Table lists 9 crystals that contain germanium with density, formation energy and mean nearest-neighbour distance, calculated with vdW-DF-C09 in SIESTA 5.4.2.

```
crystal               density (g/cm³)  formation energy (eV/atom)  mean nearest-neighbour distance (Å)
SrCaGe (Pnma)                     3.7                       −0.77                                 3.10
HfTiGe2 (Cmmm)                    9.0                       −0.52                                 2.65
TiNbGe2 (Cmmm)                    7.3                       −0.40                                 2.61
BaZrAl4Si2Ge2 (P2/m)              4.2                       −0.26                                 2.60
TiVGe2 (Cmmm)                     6.8                       −0.31                                 2.55
ZnCu2GeTe2Se2 (P1)                5.7                       −0.12                                 2.47
MgZn3Ge2O8 (R-3m)                 5.6                       −1.90                                 1.89
Ge2SiN4 (R3m)                     5.6                       −0.58                                 1.88
Si2Ge3SnN8 (Pm)                   4.8                       −0.50                                 1.81
```

The table gives no clear link between formation energy and density. Of all entries, HfTiGe2 has the highest density and SrCaGe the lowest (9.0 g/cm³ and 3.7 g/cm³). Calculations like these say nothing about whether each crystal can actually be made. Some of them exist only on paper.